# Calculated minimum optical phonon frequency, mean nearest-neighbour distance, transverse speed of sound and elastic constant C12 for a set of crystals that contain tin

For 10 crystals that contain tin, the minimum optical phonon frequency, mean nearest-neighbour distance, transverse speed of sound and elastic constant C12 given below were computed with VASP 6.6.1 at the r2SCAN level.

```
crystal     structure  min. optical phonon at Γ (cm⁻¹)  mean nearest-neighbour distance (Å)  transverse speed of sound (km/s)  C12 (GPa)
Si6SnPb           R3m                               63                                2.450                             3.304         45
Sr3SnO          Pm-3m                               81                                2.790                             2.874         24
SnO2         P4_2/mnm                              119                                2.062                             3.798        182
NiPt2Sn        P4/mmm                               75                                2.776                             2.245        169
NiPd2Sn        P4/mmm                              108                                2.767                             2.523        144
InNiSn   half-Heusler                              140                                2.671                             2.331         63
GeSnO4          F-43m                             −133                                1.764                             2.707         96
Ca3SnO          Pm-3m                              102                                2.614                             3.697         30
BeSnP2          I-42d                              106                                2.278                             3.733         54
Ba3SnO          Pm-3m                               44                                2.959                             2.242         23
```

The mean nearest-neighbour distance generally runs counter to the transverse speed of sound, being smaller in crystals whose transverse speed of sound is higher. A counterexample is given by Sr3SnO and InNiSn. With a transverse speed of sound of 2.874 km/s, Sr3SnO exceeds InNiSn (2.331 km/s) in this respect, but its mean nearest-neighbour distance, 2.790 Å, is larger than the 2.671 Å found for InNiSn. Another deviation is found for Ca3SnO relative to GeSnO4. Despite a higher transverse speed of sound (3.697 km/s versus 2.707 km/s), Ca3SnO has a mean nearest-neighbour distance of 2.614 Å, which is larger than the 1.764 Å obtained for GeSnO4. For Ca3SnO 3.697 km/s, Sr3SnO 2.874 km/s, Ba3SnO 2.242 km/s, the transverse speed of sound decreases consistently as the varied element moves down its group. Where a phonon frequency in the table is negative, it should be read as imaginary, and the structure is accordingly not stable in this form.